## Films that contain antimony: electron affinity, minimum direct gap and ionisation energy

This file covers 9 films that contain antimony. Their electron affinity, minimum direct gap and ionisation energy are results of calculations with r2SCAN in the unnamed plane-wave code, not measured values. Prior to these calculations, all structures had been relaxed using PBE.

```
crystal             crystal structure                     film  electron affinity (eV)  minimum direct gap (eV)  ionisation energy (eV)
Al3InSb2P2(010)                    Cm                    8.4 Å                   4.048                     1.57                    5.43
Ca2Zn3CdSb4(10-11)                  –  14 Å, Cd at the surface                   3.421                     0.80                    4.10
Ga2InSbAs2(11-20)                P3m1                   10.7 Å                   4.051                     0.96                    5.01
Y2Ni2BiSb(11-20)                  R3m                    4.5 Å                   3.092                     0.44                    3.53
Ga6Sb3AsP2(10-10)                P31m                   12.5 Å                   3.990                     0.85                    4.84
GaIn2Sb2As(010)                    Cm                    6.7 Å                   4.382                     0.93                    4.95
In4SbAs3(11-20)                  P3m1                   11.1 Å                   4.184                     0.86                    5.04
CaZn2Sb2(10-11)                 P-3m1                   13.8 Å                   3.522                     0.77                    4.14
Ga2SbAs(11-20)                    R3m                    6.4 Å                   4.642                     0.69                    5.00
```

The electron affinity ranges from 3.092 eV for Y2Ni2BiSb(11-20) to 4.642 eV for Ga2SbAs(11-20). As a tendency, the ionisation energy is higher for crystals whose electron affinity is larger. One case that departs from this is GaIn2Sb2As(010), whose electron affinity of 4.382 eV exceeds the 4.048 eV of Al3InSb2P2(010), while its ionisation energy of 4.95 eV is lower than the 5.43 eV of Al3InSb2P2(010). A second departure from the tendency appears in the comparison of Ga2SbAs(11-20) with In4SbAs3(11-20). Here Ga2SbAs(11-20) has the larger electron affinity (4.642 eV versus 4.184 eV), whereas its ionisation energy, 5.00 eV, is lower than the 5.04 eV computed for In4SbAs3(11-20). Separating the 5 crystals that contain arsenic from the others gives mean values of the electron affinity of 4.250 eV and 3.521 eV, respectively.